Drude plasma energy, c-axis product of resistivity and mean free path, density and c-axis phonon-limited resistivity at 300 K, crystals of two elements

Calculated Drude plasma energy, c-axis product of resistivity and mean free path, density and c-axis phonon-limited resistivity at 300 K of 12 crystals of two elements. Method PBEsol, program unnamed.

```
crystal,structure,Drude plasma energy (eV),c-axis product of resistivity and mean free path (×10⁻¹⁶ Ω m²),density (g/cm³),c-axis phonon-limited resistivity at 300 K (μΩ cm)
Ag2O,CdI2 type,4.84,9.978,9.364,34
Ru5Mo,P-6m2,7.24,5.717,12.191,15
SnAs,I4mm,7.23,48.223,6.640,45
Ta3C2,R-3m,5.13,9.155,15.024,9
Hf2Pd,I4/mmm,4.72,12.276,13.630,17
NbMo5,P4/mmm,7.80,7.251,10.126,6
ZrAs,NiAs type,3.80,10.636,6.807,26
IrRu,P4/nmm,9.57,4.774,17.778,8
CaPd5,P6/mmm,5.08,6.349,9.053,14
CaIn2,P6_3/mmc,2.48,93.572,5.710,48
Au3Pd,I4/mmm,7.19,9.914,17.732,2
TaNb,P4/mmm,7.94,5.561,12.925,20
```

On the whole, the higher the Drude plasma energy, the smaller the c-axis product of resistivity and mean free path. Against the trend, SnAs has a higher Drude plasma energy than Ag2O, 7.23 eV against 4.84 eV, while its c-axis product of resistivity and mean free path of 48.223 ×10⁻¹⁶ Ω m² is larger than the 9.978 ×10⁻¹⁶ Ω m² of Ag2O. For Ru5Mo and SnAs, Drude plasma energy is nearly equal at 7.24 eV and 7.23 eV, yet c-axis product of resistivity and mean free path is 5.717 ×10⁻¹⁶ Ω m² and 48.223 ×10⁻¹⁶ Ω m².